This memo reports transverse speed of sound and formation energy for 12 crystals that contain yttrium. All values come from PET-OMat-S calculations in UPET 0.3.1.

| crystal | structure | transverse speed of sound (km/s) | formation energy (eV/atom) |
|---|---|---|---|
| YHfNbAl | Pmm2 | 1.3 | 0.0072 |
| LuYZn17 | R3m | 2.4 | -0.2249 |
| YInAg | I4mm | 1.7 | -0.3081 |
| YRh2ReSi2 | Cmmm | 3.2 | -0.7268 |
| YScIn2N4 | I-4m2 | 3.7 | -0.7688 |
| YScIn2N4 | Fmmm | 3.7 | -0.7736 |
| LiYTe2 | R3m | 1.0 | -1.0610 |
| Th3YP8 | Pm | 2.9 | -1.0615 |
| YSc3GaN5 | Cm | 4.0 | -1.4806 |
| YScN2 | P4/mmm | 5.1 | -1.7977 |
| Ho3YN4 | Pm-3m | 3.7 | -1.8033 |
| YScN2 | Imma | 5.0 | -1.8130 |

- In general, where the transverse speed of sound is higher, the formation energy is lower.
- The trend fails for LuYZn17 against LiYTe2: LuYZn17 leads in transverse speed of sound (2.4 km/s against 1.0 km/s), but its formation energy is higher (-0.2249 eV/atom against -1.0610 eV/atom).
- The pair of YScIn2N4 (I-4m2) and Th3YP8 likewise runs against the trend. Although YScIn2N4 (I-4m2) has a higher transverse speed of sound (3.7 km/s, against 2.9 km/s), its formation energy is higher, at -0.7688 eV/atom compared with -1.0615 eV/atom for Th3YP8.
- The mean transverse speed of sound is 4.2 km/s over the 6 crystals that contain nitrogen and 2.1 km/s over the others.
- YScN2 (P4/mmm) has the highest transverse speed of sound in the table, at 5.1 km/s, and LiYTe2 the lowest, at 1.0 km/s.